Crystals of space group I4/mmm: formation energy, volume per atom and basal-plane product of resistivity and mean free path

For this part of the report, 7 crystals of space group I4/mmm were calculated with PBEsol in the unnamed plane-wave code, and their formation energy, volume per atom and basal-plane product of resistivity and mean free path are given in the table.

\begin{tabular}{lrrr}
\hline
crystal & formation energy (eV/atom) & volume per atom (Å³) & basal-plane product of resistivity and mean free path (×10⁻¹⁶ Ω m²) \\
\hline
TaPt2 & -0.7496 & 15.923 & 13.70 \\
RbSe2 & -0.4846 & 32.584 & 35.76 \\
TaPd2 & -0.4652 & 15.525 & 13.95 \\
TaNi2 & -0.3496 & 12.771 & 12.13 \\
Hf2Cu & -0.1571 & 18.075 & 15.10 \\
Cu3Pt & -0.1144 & 12.350 & 10.16 \\
Cu2Ru & 0.2377 & 12.129 & 4.78 \\
\hline
\end{tabular}

I found that a larger basal-plane product of resistivity and mean free path usually went together with a larger volume per atom. An exception to this was TaPd2: its basal-plane product of resistivity and mean free path (13.95 ×10⁻¹⁶ Ω m²) was larger than that of TaPt2 (13.70 ×10⁻¹⁶ Ω m²), but its volume per atom (15.525 Å³) was smaller than that of TaPt2 (15.923 Å³). Going down the group in the series TaNi2 12.13 ×10⁻¹⁶ Ω m², TaPd2 13.95 ×10⁻¹⁶ Ω m², TaPt2 13.70 ×10⁻¹⁶ Ω m², the basal-plane product of resistivity and mean free path neither rose nor fell all the way. The basal-plane product of resistivity and mean free path ranged from 4.78 ×10⁻¹⁶ Ω m² for Cu2Ru to 35.76 ×10⁻¹⁶ Ω m² for RbSe2. Averaged over the 3 crystals that contain copper, the basal-plane product of resistivity and mean free path was 10.01 ×10⁻¹⁶ Ω m². For the other crystals it was 18.88 ×10⁻¹⁶ Ω m².